Below are the formation energy and density of states near the Fermi level of 11 crystals of four elements. They were calculated with PBEsol. The program was GPAW. Unlike the other columns, the mean atomic mass does not come from the calculations. It is read off the formula.

```json
[
  {"crystal": "HfTiNbN3 (Imm2)", "mean atomic mass (u)": 60.2, "formation energy (eV/atom)": -1.66, "DOS within 0.2 eV of the Fermi level (states/eV per atom)": 0.35},
  {"crystal": "NiPt3Si3Ge (Pm)", "mean atomic mass (u)": 100.1, "formation energy (eV/atom)": -0.62, "DOS within 0.2 eV of the Fermi level (states/eV per atom)": 0.28},
  {"crystal": "ZrTi2NiSi4 (Pm)", "mean atomic mass (u)": 44.7, "formation energy (eV/atom)": -0.61, "DOS within 0.2 eV of the Fermi level (states/eV per atom)": 0.58},
  {"crystal": "BaCuSnS4 (I4mm)", "mean atomic mass (u)": 64.0, "formation energy (eV/atom)": -0.55, "DOS within 0.2 eV of the Fermi level (states/eV per atom)": 0.66},
  {"crystal": "HfVNiSi2 (I-4m2)", "mean atomic mass (u)": 68.9, "formation energy (eV/atom)": -0.54, "DOS within 0.2 eV of the Fermi level (states/eV per atom)": 0.96},
  {"crystal": "NbVSiC (R3m)", "mean atomic mass (u)": 46.0, "formation energy (eV/atom)": -0.47, "DOS within 0.2 eV of the Fermi level (states/eV per atom)": 0.89},
  {"crystal": "ZrHfAlPd (F-43m)", "mean atomic mass (u)": 100.8, "formation energy (eV/atom)": -0.21, "DOS within 0.2 eV of the Fermi level (states/eV per atom)": 1.56},
  {"crystal": "Ta2NbRu4W (P4mm)", "mean atomic mass (u)": 130.4, "formation energy (eV/atom)": -0.13, "DOS within 0.2 eV of the Fermi level (states/eV per atom)": 0.94},
  {"crystal": "CoNiPdPt (Pm)", "mean atomic mass (u)": 104.8, "formation energy (eV/atom)": -0.02, "DOS within 0.2 eV of the Fermi level (states/eV per atom)": 1.24},
  {"crystal": "Cu2BiPS2 (I4/mmm)", "mean atomic mass (u)": 71.9, "formation energy (eV/atom)": 0.02, "DOS within 0.2 eV of the Fermi level (states/eV per atom)": 0.75},
  {"crystal": "HfTaSnC (P3m1)", "mean atomic mass (u)": 122.5, "formation energy (eV/atom)": 0.55, "DOS within 0.2 eV of the Fermi level (states/eV per atom)": 0.65}
]
```

HfTaSnC has the highest formation energy in the table, at 0.55 eV/atom. HfTiNbN3 has the lowest, at -1.66 eV/atom. In most cases, the crystal with the higher formation energy also has the higher mean atomic mass. NbVSiC and NiPt3Si3Ge form an exception. NbVSiC has the higher formation energy of the two, with -0.47 eV/atom against -0.62 eV/atom. Its mean atomic mass, however, is lower, with 46.0 u against 100.1 u. The comparison of ZrTi2NiSi4 with HfTiNbN3 also runs against the tendency. The formation energy is -0.61 eV/atom for ZrTi2NiSi4 and -1.66 eV/atom for HfTiNbN3, so it is higher for ZrTi2NiSi4. The mean atomic mass is 44.7 u for ZrTi2NiSi4 and 60.2 u for HfTiNbN3, so it is lower for ZrTi2NiSi4. In formation energy, NiPt3Si3Ge and ZrTi2NiSi4 hardly differ (-0.62 eV/atom and -0.61 eV/atom). In mean atomic mass they differ clearly (100.1 u and 44.7 u). The mean formation energy is -0.75 eV/atom for the 3 crystals that contain niobium. It is -0.25 eV/atom for all other crystals. Whether each of these crystals can be made is not shown by these calculations. Some have so far existed only on paper.